Crystals of space group P-43m: calculated density, elastic constant C12 and elastic constant C11

The following values of density, elastic constant C12 and elastic constant C11 were obtained from PBEsol calculations in SIESTA for 16 crystals of space group P-43m.

```
crystal     density (g/cm³)  C12 (GPa)  C11 (GPa)
NbAu3Se4                7.5      19.90      66.27
Sn3As4                  5.7      32.69      62.83
Cu3AsSe4                5.6      67.31      90.35
Zn3CdTe4                5.6      35.75      58.98
In4SbAs3                5.6      41.05      73.40
Ge3Sn5                  5.5      35.70      75.60
In4Sb3P                 5.5      37.01      68.32
Cu3PSe4                 5.4      68.03      90.17
Zn4TeSe3                5.3      47.73      75.98
Ge7C                    5.3      51.39     122.11
Ge3As4                  5.3      40.42      87.66
NaAg3I4                 4.9      24.22      27.82
NaLi4Ag3S4              3.9      40.89      81.73
Cs4SnS4                 3.9       9.35      27.68
Si5Ge3                  3.5      52.86     137.67
Mg4TeSe3                3.4      37.74      54.90
```

Of all crystals listed, NbAu3Se4 has the highest density (7.5 g/cm³), while Mg4TeSe3 has the lowest (3.4 g/cm³). No clear connection between the elastic constant C12 and the density can be seen among these crystals. Although the elastic constant C12 of In4Sb3P (37.01 GPa) is close to that of Mg4TeSe3 (37.74 GPa), their density differs clearly: 5.5 g/cm³ against 3.4 g/cm³.